This entry collects work function, surface energy and mean nearest-neighbour distance of 7 films with (010) faces that contain nitrogen, each obtained with PBEsol in VASP.

| crystal | crystal structure | film | work function (eV) | surface energy (J/m²) | mean nearest-neighbour distance (Å) |
|---|---|---|---|---|---|
| Hf4CN(010) | Cmmm | 11.3 Å | 3.47 | 2.360 | 2.213 |
| Hf3C2N(010) | Immm | 4.6 Å | 2.86 | 2.067 | 2.199 |
| Zr3Hf3SiC2N3(010) | Cm | 10.0 Å | 3.02 | 3.236 | 2.180 |
| ZrNb2CN2(010) | Immm | 6.7 Å | 2.97 | 1.534 | 2.159 |
| YSc2AlN4(010) | Cm | 4.7 Å | 3.58 | 2.882 | 2.044 |
| Ta2MoCN2(010) | Amm2 | 13.6 Å | 4.44 | 3.643 | 2.030 |
| B2AsN(010) | C2/m | 4.0 Å | 4.75 | 1.450 | 1.541 |

Where the mean nearest-neighbour distance is larger, the work function is mostly smaller. Hf4CN(010) and ZrNb2CN2(010) go against this tendency: Hf4CN(010) has the larger mean nearest-neighbour distance (2.213 Å against 2.159 Å), yet its work function is larger (3.47 eV against 2.97 eV).